### Minimum direct gaps of crystals with the zinc-blende structure

Listed: minimum direct gaps of 8 crystals with the zinc-blende structure, computed with PW91 in PySCF. Structures were relaxed beforehand with PBEsol, not with the method used here. The mean atomic mass is given by the chemical formula alone and was not calculated.

<table>
<tr><th>crystal</th><th>minimum direct gap (eV)</th><th>mean atomic mass (u)</th></tr>
<tr><td>BN</td><td>8.868</td><td>12.41</td></tr>
<tr><td>SiC</td><td>4.761</td><td>20.05</td></tr>
<tr><td>AlP</td><td>3.263</td><td>28.98</td></tr>
<tr><td>BAs</td><td>3.362</td><td>42.87</td></tr>
<tr><td>GaP</td><td>1.801</td><td>50.35</td></tr>
<tr><td>AlAs</td><td>2.059</td><td>50.95</td></tr>
<tr><td>CdS</td><td>1.126</td><td>72.23</td></tr>
<tr><td>InP</td><td>0.600</td><td>72.90</td></tr>
</table>

A tendency is seen: as the minimum direct gap rises, the mean atomic mass mostly falls. The trend is not followed by BAs and AlP. The minimum direct gap of BAs is larger (3.362 eV, against 3.263 eV for AlP), while the mean atomic mass of BAs, at 42.87 u, is higher than the 28.98 u of AlP.

For the series AlP 3.263 eV, GaP 1.801 eV, InP 0.600 eV, one element is replaced by the next heavier member of its group each time. The minimum direct gap falls at every step. Of all entries, BN has the largest minimum direct gap (8.868 eV) and InP the smallest (0.600 eV).